Given: the densities of states near the Fermi level of 9 crystals that contain germanium, as calculated with HISS in the unnamed plane-wave code. Structures: relaxed with r2SCAN before the calculations reported here. The mean atomic mass is not a calculated result. It follows from the formula.

```
crystal            DOS within 0.2 eV of the Fermi level (states/eV per atom)  mean atomic mass (u)
Pt4GeTe5 (R-3m)                                                         0.38                 149.1
Zr6GeBi2 (P-62m)                                                        0.28                 115.3
Zr2TaGe2 (P4/mbm)                                                       0.30                 101.7
Ta2Si3Ge (Amm2)                                                         0.24                  86.5
BaMgGe (P4/nmm)                                                         0.06                  78.1
ZrTiGe (P-62m)                                                          0.41                  70.6
MoSiGe (F222)                                                           0.12                  65.6
CaNiGe (P4/nmm)                                                         0.50                  57.1
V2Si3Ge (Amm2)                                                          0.32                  43.1
```

The density of states near the Fermi level ranges from 0.06 states/eV per atom for BaMgGe to 0.50 states/eV per atom for CaNiGe. The mean atomic mass gives no clear guide to the density of states near the Fermi level here.